**Calculated band gaps of crystals that contain oxygen**

Below are calculated band gaps for 14 crystals that contain oxygen. The method throughout is LAK, and the code is VASP. The crystal structures were relaxed beforehand with PBEsol, not with the method used for these values. Keep in mind that the mean atomic mass is fixed by the formula and is not an output of the calculations.

| crystal | mean atomic mass (u) | band gap (eV) |
|---|---|---|
| NdBrO (P4/nmm) | 80 | 0.000 |
| GeO2 (P4_12_12) | 35 | 3.902 |
| V2O5 (Pmmn) | 26 | 2.296 |
| TaNbAl2O8 (Cm) | 38 | 3.648 |
| Ca2Zn3O5 (R3m) | 36 | 1.884 |
| HfWO4 (P2_1/c) | 71 | 0.000 |
| Ca2GeO4 (I4/mmm) | 31 | 4.282 |
| Ca2TiSnO6 (P4/mmm) | 34 | 2.462 |
| SrCoO3 (cubic perovskite) | 39 | 0.000 |
| TiTaGe2O6 (P4/mmm) | 47 | 0.000 |
| La2AlBiO6 (P4/mmm) | 61 | 0.000 |
| SnSiO4 (Pmn2_1) | 35 | 3.077 |
| WSO (Cmmm) | 77 | 0.000 |
| NbAlO4 (Pmn2_1) | 31 | 3.163 |

There is a rough trend in the table: a larger band gap mostly comes with a lower mean atomic mass. An exception to watch for is GeO2. Its band gap of 3.902 eV is above the 2.296 eV of V2O5, and still its mean atomic mass (35 u) is higher than that of V2O5 (26 u).